For 16 crystals of three elements, we calculate the longitudinal speed of sound, elastic constant C13 and elastic constant C11 with PET-OMat-S, running the calculations in UPET, and collect the results in the table below.

| crystal | structure | longitudinal speed of sound (km/s) | C13 (GPa) | C11 (GPa) |
|---|---|---|---|---|
| V2Ni9W | R3m | 5.8 | 136 | 348.21 |
| Ti2PN | P4/mmm | 8.2 | 88 | 302.21 |
| ZnBe6Ni | R-3m | 7.1 | 41 | 280.92 |
| TaFe6Si6 | P6/mmm | 6.5 | 102 | 278.98 |
| AlIn2N3 | I-4m2 | 6.3 | 113 | 256.00 |
| Co2Cu2Ag | R-3m | 4.8 | 85 | 244.99 |
| Ni3Ag4Mo | R3m | 4.3 | 85 | 198.46 |
| Cu3Ag3N2 | P-4m2 | 4.2 | 43 | 185.62 |
| NbAl2Co | I-4m2 | 5.8 | 120 | 181.15 |
| TiAl2Pt | P4/mmm | 5.0 | 118 | 177.98 |
| CuInS2 | P-4m2 | 4.6 | 54 | 111.45 |
| MgCuS2 | P-4m2 | 5.1 | 62 | 94.23 |
| Cd2TeS | P4/mmm | 3.7 | 32 | 86.98 |
| MgHgS2 | P-4m2 | 4.0 | 46 | 82.09 |
| LiAu2H6 | P321 | 3.2 | 29 | 78.13 |
| Mn4GeTe5 | R-3m | 3.5 | 31 | 74.11 |

Where the elastic constant C11 is higher, the longitudinal speed of sound tends to be higher too. With an elastic constant C11 of 198.46 GPa, Ni3Ag4Mo outranks MgCuS2 at 94.23 GPa. Its longitudinal speed of sound, however, comes out lower: 4.3 km/s for Ni3Ag4Mo against 5.1 km/s for MgCuS2. The highest longitudinal speed of sound belongs to Ti2PN (8.2 km/s) and the lowest to LiAu2H6 (3.2 km/s). The 3 crystals that contain nitrogen have a mean longitudinal speed of sound of 6.2 km/s, while the others average 4.9 km/s.